Listed below are the maximum gap near the Fermi level and distance to the site's neighbours of 11 point defects in crystals that contain nitrogen, as calculated in VASP with PBE.

```
crystal,crystal structure,defect,max. gap near the Fermi level (eV),mean distance to neighbours (Å)
Hf3N4,I-43d,"S-doped, cell of 28 atoms",1.080,2.556
YScGaN3,P3m1,"S-doped, −3% biaxial strain in the (0001) plane, cell of 24 atoms",0.457,2.444
ScAl3N4,Cm,"Ca-doped, cell of 32 atoms",2.501,2.215
Sc3In2N5,C2/m,11.1% Ti,1.263,2.190
Mg2SiGeN4,Pc,"Sb-doped, cell of 32 atoms",2.203,2.101
Al2Ga3InN6,P3m1,5.56% C,0.567,2.069
RbScCdN2,P-4m2,16.7% Ti,0.314,2.020
Al5GaN6,P31m,5.56% C,2.828,1.971
Si5GeN8,Pm,6.25% O,2.446,1.886
Ga2InN3,Cmc2_1,25% Si,0.427,1.836
BN,I-4m2,"S-doped, −2% biaxial strain in the (001) plane, cell of 32 atoms",3.396,1.787
```

For the crystals considered here, the maximum gap near the Fermi level and the distance to the site's neighbours vary largely independently of each other. Among the 3 crystals that contain indium, the maximum gap near the Fermi level averages 0.752 eV, whereas the remaining crystals average 1.903 eV.